### Computed effective electron mass, effective hole mass and minimum direct gap of crystals of three elements

We calculated the effective electron mass, effective hole mass and minimum direct gap of 15 crystals of three elements with PBEsol. The calculations were run in SIESTA 5.4.2, and the results are collected in the table below. Unlike the other columns, the mean atomic mass was not calculated but simply taken from the formula.

```
crystal                    electron mass (mₑ)  mean atomic mass (u)  hole mass (mₑ)  minimum direct gap (eV)
YAs3O8 (Cm)                              1.74                 36.81            1.92                     1.77
Ti3GeO8 (P2/m)                           0.74                 28.69            1.89                     1.51
W3MoS12 (P4)                             0.39                 64.51            1.65                     1.01
Si5SnN8 (Pm)                             0.61                 26.51            1.44                     3.03
LaScO3 (Pnma)                            1.19                 46.37            1.01                     3.93
ZnGa2S4 (spinel)                         0.42                 47.58            0.67                     1.51
CsBaH3 (cubic perovskite)                0.45                 54.65            0.65                     1.96
W3MoSe12 (P4)                            0.35                 99.70            0.61                     0.50
Hf5GeN8 (R-3m)                           0.26                 76.94            0.60                     0.76
Y3GaN4 (Pm)                              0.34                 49.06            0.59                     1.17
ZnPbSe2 (P6_3mc)                         0.84                107.63            0.45                     1.50
KYTe2 (R-3m)                             0.45                 95.80            0.31                     2.09
Pb2SeS (P-3m1)                           0.23                131.36            0.25                     1.13
Ca3In2P4 (Pnnm)                          0.35                 52.64            0.20                     0.68
Zn3Te2Se (Imm2)                          0.09                 88.39            0.20                     1.23
```

As a rule, crystals with a larger effective hole mass have a lower mean atomic mass, though the tendency is not strict. W3MoSe12 and Ca3In2P4 show an exception. The effective hole mass is larger for W3MoSe12 (0.61 mₑ, against 0.20 mₑ for Ca3In2P4), yet the mean atomic mass of W3MoSe12 is higher: 99.70 u against 52.64 u. Of the crystals listed, 3 contain oxygen. Their mean effective hole mass is 1.61 mₑ, while that of the others is 0.64 mₑ.